# Net spin moment per atom and band gap of crystals that contain fluorine

Below you'll find 14 crystals that contain fluorine with their net spin moment per atom and band gap. These are calculated values. The method was r2SCAN, run in the unnamed plane-wave code. The crystal structures had been relaxed beforehand with PBEsol, a different method from the one used here. Unlike the other columns, the mean atomic mass is fixed by the formula.

\begin{tabular}{lrrr}
\hline
crystal & net moment per atom (μB) & band gap (eV) & mean atomic mass (u) \\
\hline
KNiF3 (I4/mcm) & 0.40 & 2.550 & 31.0 \\
CsCrF4 (P-62m) & 0.50 & 2.141 & 43.5 \\
MnNiF4 (Cmmm) & 0.50 & 1.708 & 31.6 \\
Mo2F5 (C2/c) & 1.00 & 1.505 & 41.0 \\
MnCoF4 (Cmmm) & 1.33 & 1.470 & 31.6 \\
Cr2F5 (C2/c) & 1.00 & 0.720 & 28.4 \\
Rb3CeF6 (Fm-3m) & 0.10 & 0.529 & 51.1 \\
Cs3V2CrF12 (Amm2) & 0.39 & 0.338 & 43.4 \\
VNiI2F (P2/m) & 0.20 & 0.204 & 76.5 \\
Cr3C2F (P-4m2) & 0.76 & 0.000 & 33.2 \\
KCrF3 (I4/mcm) & 0.80 & 0.000 & 29.6 \\
VAsF (Cmmm) & 0.06 & 0.000 & 48.3 \\
Cu2F3 (R-3c) & 0.20 & 0.000 & 36.8 \\
V6O7F5 (Amm2) & 0.61 & 0.000 & 28.5 \\
\hline
\end{tabular}

The largest net spin moment per atom belongs to MnCoF4, with 1.33 μB. The smallest belongs to VAsF, with 0.06 μB. Mean atomic mass and net spin moment per atom mostly move in opposite directions. Where the mean atomic mass is higher, the net spin moment per atom is usually smaller. Against this, Mo2F5 has a higher mean atomic mass than KNiF3 (41.0 u against 31.0 u). Its net spin moment per atom, 1.00 μB, is larger than that of KNiF3, 0.40 μB. Likewise, MnCoF4 and V6O7F5 do not follow it. For mean atomic mass, MnCoF4 comes out at 31.6 u and V6O7F5 at 28.5 u, so MnCoF4 has the higher mean atomic mass. For net spin moment per atom, MnCoF4 gives 1.33 μB and V6O7F5 gives 0.61 μB, so the net spin moment per atom of MnCoF4 is larger. Similar mean atomic mass doesn't mean similar net spin moment per atom here. KNiF3 and MnCoF4 have 31.0 u and 31.6 u for the first, and 0.40 μB and 1.33 μB for the second.